**Sulfur vacancies in crystals that contain sulfur and their outward shift of the neighbours, defect formation energy and maximum shift of a host atom**

The outward shift of the neighbours, defect formation energy and maximum shift of a host atom shown here for 18 sulfur vacancies in crystals that contain sulfur were obtained by calculation, with PET-MAD-S 1.6+D3(BJ) as the method and UPET 0.3.1 as the program.

| crystal | crystal structure | defect | mean outward shift of neighbours (Å) | defect formation energy (eV) | max. shift of a host atom (Å) |
|---|---|---|---|---|---|
| SnSeS | P3m1 | S vacancy (site 2 of 4), cell of 35 atoms | 0.07 | 1.689 | 0.64 |
| WMo3Se4S4 | Cm | S vacancy (site 3 of 4), cell of 23 atoms | 0.05 | 3.370 | 0.08 |
| Mg3Zn2S5 | I4/mmm | S vacancy (next to 5 Mg and 1 Zn), cell of 49 atoms | 0.23 | 3.591 | 0.25 |
| Sb4Te3S3 | – | S vacancy (3-fold site), sheet, cell of 19 atoms | -0.10 | 1.330 | 0.21 |
| WSeS | P-6m2 | S vacancy, cell of 23 atoms | 0.04 | 3.941 | 0.08 |
| WMoS4 | P-6m2 | S vacancy (next to 3 W), cell of 23 atoms | 0.03 | 3.733 | 0.05 |
| Ga4Se3S | P3m1 | S vacancy, cell of 31 atoms | -0.18 | 3.829 | 0.18 |
| SrBiS2F | – | S vacancy (5-fold site), sheet, cell of 19 atoms | -0.66 | 2.321 | 0.66 |
| HfSeS | P3m1 | S vacancy, +1% biaxial strain in the (0001) plane, cell of 26 atoms | 0.30 | 4.030 | 0.30 |
| HfSn3SeS7 | P3m1 | S vacancy (site 3 of 7), cell of 35 atoms | 0.08 | 1.923 | 0.64 |
| GeS2 | I-42d | S vacancy, cell of 29 atoms | -0.33 | 0.915 | 0.53 |
| Sn2SeS3 | P3m1 | S vacancy (site 1 of 3), cell of 23 atoms | 0.04 | 2.186 | 0.67 |
| Al4TeSe2S | P3m1 | S vacancy, cell of 31 atoms | -0.17 | 4.551 | 0.17 |
| TiS3 | P2_1/m | S vacancy (site 3 of 3), −1% biaxial strain in the (001) plane, cell of 31 atoms | -0.93 | -1.216 | 0.93 |
| Al2SeS | P-6m2 | S vacancy, cell of 31 atoms | -0.22 | 4.388 | 0.22 |
| W2Se3S | P3m1 | S vacancy, cell of 23 atoms | 0.00 | 4.174 | 0.04 |
| In2SeS | R3m | S vacancy, cell of 27 atoms | -0.33 | 2.965 | 0.35 |
| WMo3Se2S6 | Pmm2 | S vacancy (next to 1 Mo and 2 W), cell of 23 atoms | 0.04 | 3.645 | 0.08 |

There is an inverse tendency here: a higher defect formation energy usually comes with a smaller maximum shift of a host atom. The tendency does not always hold. For the S vacancy in HfSeS the defect formation energy is 4.030 eV, for the S vacancy in WMo3Se4S4 it is 3.370 eV. The maximum shift of a host atom of the S vacancy in HfSeS is 0.30 Å, which is larger than the 0.08 Å of the S vacancy in WMo3Se4S4. The 5 crystals that contain tungsten have a mean maximum shift of a host atom of 0.07 Å, the others one of 0.44 Å.